Calculated Debye temperature and minimum optical phonon frequency of crystals that contain boron

This page collects calculated Debye temperature and minimum optical phonon frequency for 10 crystals that contain boron. The calculations were carried out in SevenNet at the SevenNet-l3i5 level.

```
crystal  structure  elastic Debye temperature (K)  min. optical phonon at Γ (cm⁻¹)
B2SbN3      Cmc2_1                            391                               27
Hf2AlB2       Cmmm                            421                              125
Mn2InB2       Cmmm                            425                               85
Mg6Si2B      P-62m                            442                              131
Fe3NiB4       Imm2                            575                              123
TiMo2B6       R-3m                            602                               84
Nb2BC         R-3m                            676                              187
BSbO4     I4_1/amd                            698                              167
CrFeB2      I4_1md                            698                              139
LaCr2B6       Immm                            740                              142
```

Among the listed crystals, the minimum optical phonon frequency is highest for Nb2BC, at 187 cm⁻¹, and lowest for B2SbN3, at 27 cm⁻¹. A tendency can be seen for the minimum optical phonon frequency to be higher in crystals whose Debye temperature is higher. An exception is found for TiMo2B6 and Hf2AlB2: the Debye temperature of TiMo2B6 is higher (602 K against 421 K), yet its minimum optical phonon frequency is lower (84 cm⁻¹ against 125 cm⁻¹). For LaCr2B6 and Nb2BC, too, the tendency does not hold. The Debye temperature of LaCr2B6 is higher (740 K against 676 K), but a minimum optical phonon frequency of 142 cm⁻¹ is calculated for LaCr2B6, which is lower than the 187 cm⁻¹ obtained for Nb2BC.